For 19 crystals that contain cadmium I calculated the longitudinal speed of sound, maximum zone-centre phonon frequency without LO shift and transverse speed of sound with PET-MAD-S 1.6, using UPET, and collected the results below.

\begin{tabular}{lrrr}
\hline
crystal & longitudinal speed of sound (km/s) & max. phonon at Γ, no LO shift (cm⁻¹) & transverse speed of sound (km/s) \\
\hline
CaMg2CdS4 (Cm) & 5.15 & 339 & 2.257 \\
Cd2HgF6 (Immm) & 4.50 & 386 & 2.043 \\
CdSiAs2 (P3m1) & 4.28 & 434 & 2.167 \\
CdAuSn2 (P-3m1) & 2.88 & 141 & 1.257 \\
Cd2Si2AsP3 (C2) & 5.41 & 467 & 2.985 \\
Cd6TeSe3S2 (Pm) & 3.60 & 267 & 1.676 \\
Mg2Cd4HgSe7 (R3m) & 3.63 & 318 & 1.727 \\
VCdAsO6 (P-1) & 4.69 & 945 & 2.971 \\
K4CdSb2 (R-3m) & 2.70 & 220 & 1.389 \\
ZnCdTeSe (P3m1) & 3.57 & 201 & 1.807 \\
Cd2Hg5S7 (R3m) & 3.28 & 285 & 1.342 \\
CdHg4Se4S (Imm2) & 3.00 & 235 & 1.340 \\
Cd5PbTeSe5 (Cm) & 2.72 & 193 & 1.113 \\
CdTe (wurtzite) & 3.14 & 142 & 1.533 \\
Mg3CdTe3S (Pmm2) & 3.86 & 320 & 1.903 \\
ZnCdSe2 (P3m1) & 3.85 & 208 & 1.945 \\
SrLi2CdSb2 (Pmc2\_1) & 3.26 & 333 & 1.945 \\
Cd2Sn2AsP3 (C2) & 4.34 & 326 & 2.274 \\
Y3CdN (Pm-3m) & 5.39 & 380 & 3.181 \\
\hline
\end{tabular}

On the whole, maximum zone-centre phonon frequency without LO shift goes up with transverse speed of sound: where the transverse speed of sound is higher, the maximum zone-centre phonon frequency without LO shift tends to be higher too. Compare ZnCdTeSe and Cd2Hg5S7: ZnCdTeSe has a transverse speed of sound of 1.807 km/s and Cd2Hg5S7 one of 1.342 km/s, so ZnCdTeSe has the higher transverse speed of sound. Its maximum zone-centre phonon frequency without LO shift is lower, though: 201 cm⁻¹ for ZnCdTeSe, 285 cm⁻¹ for Cd2Hg5S7. ZnCdSe2 and Mg2Cd4HgSe7 are another exception: ZnCdSe2 has the higher transverse speed of sound (1.945 km/s against 1.727 km/s), yet its maximum zone-centre phonon frequency without LO shift is lower (208 cm⁻¹ against 318 cm⁻¹). Mean maximum zone-centre phonon frequency without LO shift: 543 cm⁻¹ for the 4 crystals that contain arsenic, 265 cm⁻¹ for all others.